Computed formation energy, volume per atom and longitudinal speed of sound for crystals of space group P4/mmm

This table gives calculated formation energy, volume per atom and longitudinal speed of sound for 7 crystals of space group P4/mmm. The calculations used SevenNet-0 and were run in SevenNet. No calculation was needed for the mean atomic mass. It is fixed by each formula. A calculation like this says nothing about whether each crystal can be made. A few of them are known only on paper.

| crystal | formation energy (eV/atom) | mean atomic mass (u) | volume per atom (Å³) | longitudinal speed of sound (km/s) |
|---|---|---|---|---|
| TiNbN2 | -1.36 | 42 | 10.376 | 7.905 |
| Na2TaNbO6 | -2.55 | 42 | 12.757 | 7.645 |
| Ca2TaSnO6 | -2.45 | 48 | 13.481 | 6.083 |
| Y3InPN3 | -0.98 | 57 | 16.823 | 5.988 |
| HfTaO4 | -2.93 | 71 | 10.710 | 5.814 |
| Ba2LiGaO4 | -2.14 | 52 | 16.505 | 4.768 |
| NbW3 | -0.14 | 161 | 16.581 | 4.688 |

By longitudinal speed of sound, TiNbN2 comes out on top with 7.905 km/s and NbW3 at the bottom with 4.688 km/s. Crystals with a higher mean atomic mass tend to have a lower longitudinal speed of sound.

Compare Y3InPN3 and Ba2LiGaO4. The mean atomic mass is 57 u for Y3InPN3 and 52 u for Ba2LiGaO4, so Y3InPN3 has the higher mean atomic mass. Still, its longitudinal speed of sound of 5.988 km/s is higher than the 4.768 km/s of Ba2LiGaO4. The 3 crystals that contain niobium have a mean longitudinal speed of sound of 6.746 km/s, the rest one of 5.663 km/s.